Values of maximum atomic spin moment and volume per atom for 8 crystals of space group P-3m1 that contain fluorine. They were calculated in VASP with PBE+U.

\begin{tabular}{lrr}
\hline
crystal & max. spin moment of an atom (μB) & volume per atom (Å³) \\
\hline
Li6TiMn2F18 & 3.0 & 10.86 \\
Na6Ti2MnF18 & 3.0 & 14.07 \\
MnAg2O2F & 4.1 & 12.90 \\
Na6TiMn2F18 & 3.0 & 13.84 \\
Cs2LiFeF6 & 4.4 & 18.31 \\
K6TiMn2F18 & 3.0 & 17.99 \\
CrAg2F6 & 2.9 & 14.75 \\
Na6Ti2VF18 & 1.0 & 14.17 \\
\hline
\end{tabular}

No clear trend connects volume per atom with maximum atomic spin moment for these crystals.